Films with (001) faces: mean nearest-neighbour distance and surface energy

This table gives the mean nearest-neighbour distance and surface energy of 16 films with (001) faces. The figures were calculated, using PET-OMAD-S within UPET.

```
crystal	crystal structure	film	mean nearest-neighbour distance (Å)	surface energy (J/m²)
PbSe(001)	rock salt	12.5 Å	2.859	0.20
PdSe2(001)	Pa-3	12.5 Å	2.456	0.31
ZnSi2SnO6(001)	C2/c	10.2 Å	1.695	0.60
InN(001)	rock salt	7.1 Å	2.301	0.83
TiSe(001)	Pnma	12.5 Å	2.492	1.06
PdGe(001)	Pnma	12.4 Å	2.488	1.31
ScN(001)	rock salt	8.9 Å	2.172	1.36
CoNiSi2(001)	P2_1	8.8 Å	2.294	1.39
ZrHfN2(001)	I4_1/amd	6.8 Å	2.208	1.42
Y2HfO5(001)	Cmcm	5.4 Å	2.061	1.45
ScAlO3(001)	Pnma	9.9 Å	1.916	1.81
NiSi(001)	Pnma	13.8 Å	2.261	1.98
SnO2(001)	rutile	4.8 Å	1.971	2.13
VPt2(001)	Immm	12.6 Å	2.658	2.34
Ru(001)	fcc	20.7 Å	2.610	3.26
ZrTa2C3(001)	Immm	4.8 Å	2.195	4.17
```

Of the crystals listed, PbSe(001) has the largest mean nearest-neighbour distance (2.859 Å) and ZnSi2SnO6(001) the smallest (1.695 Å). In this table there is no clear relation between the mean nearest-neighbour distance and the surface energy. Although ZrHfN2(001) and ZrTa2C3(001) are almost matched in mean nearest-neighbour distance (2.208 Å versus 2.195 Å), they are well apart in surface energy (1.42 J/m² versus 4.17 J/m²).